## Crystals of space group R3m that contain carbon: density and lattice parameter a

For 10 crystals of space group R3m that contain carbon, the density and lattice parameter a are given in the following table. The values were obtained from calculations with rev-vdW-DF2 in CP2K 2026.2.

| crystal | density (g/cm³) | a (Å) |
|---|---|---|
| Si7GeC6 | 3.36 | 3.07 |
| HfSi4Ge2C3 | 5.31 | 3.07 |
| HfNb2VC4 | 8.76 | 3.15 |
| ZrTiCN | 6.16 | 3.16 |
| ZrWBC | 10.38 | 3.21 |
| SiSnC2 | 5.06 | 3.35 |
| Si3Ge4C3 | 4.14 | 3.59 |
| GeSn5C4 | 6.23 | 3.72 |
| Ge2SnC | 5.63 | 3.84 |
| GePb5C4 | 8.58 | 3.93 |

If the lattice parameter a and the density of the crystals are compared, no clear pattern is found. The 4 crystals that contain silicon have a mean density of 4.47 g/cm³. For the others, a mean of 7.62 g/cm³ is found.